Here are 16 crystals of two elements with their elastic constant C13, density, shear modulus and longitudinal speed of sound. The values come from PET-OMat-S calculations run in UPET.

```
crystal  structure  C13 (GPa)  density (g/cm³)  shear modulus (GPa)  longitudinal speed of sound (km/s)
WSi        WC type     201.59            11.81                 77.4                               5.186
TaMo2       P4/mmm     155.53            12.52                 84.2                               5.249
Cu7Ir       P4/mmm     146.92            10.82                 51.8                               4.611
Al5Mo          R32     108.58             4.14                 94.7                               7.963
Cu4Pt         R-3m     105.34            11.64                 61.5                               4.563
Zn3Pt2    P6_3/mmc     101.64            11.00                 18.3                               3.441
PtSb     NiAs type     100.36            12.32                 23.8                               3.488
ZrAg        P4/nmm      81.23             8.15                 45.1                               4.417
YB2         P6/mmm      73.59             5.06                147.3                               8.271
CoBi     NiAs type      72.08            11.72                 44.9                               3.551
Al3Co     P6_3/mmc      48.86             4.10                 54.3                               6.919
Th2Zn       I4/mcm      45.59            10.79                 25.4                               3.059
Mg2Pd       P6_222      39.45             4.46                 24.9                               4.698
ZrO2          I4/m      24.47             4.59                 41.0                               5.230
SiSn        P6_3mc      21.40             4.36                 34.9                               4.754
Mg7Cd        P-6m2      20.68             2.63                 19.8                               4.817
```

The highest elastic constant C13 belongs to WSi (201.59 GPa), the lowest to Mg7Cd (20.68 GPa). Crystals with a higher density mostly have a higher elastic constant C13 as well, though not in every case. CoBi and Al5Mo go against this. CoBi has the higher density of the two (11.72 g/cm³ against 4.14 g/cm³), yet its elastic constant C13 is lower: 72.08 GPa against 108.58 GPa.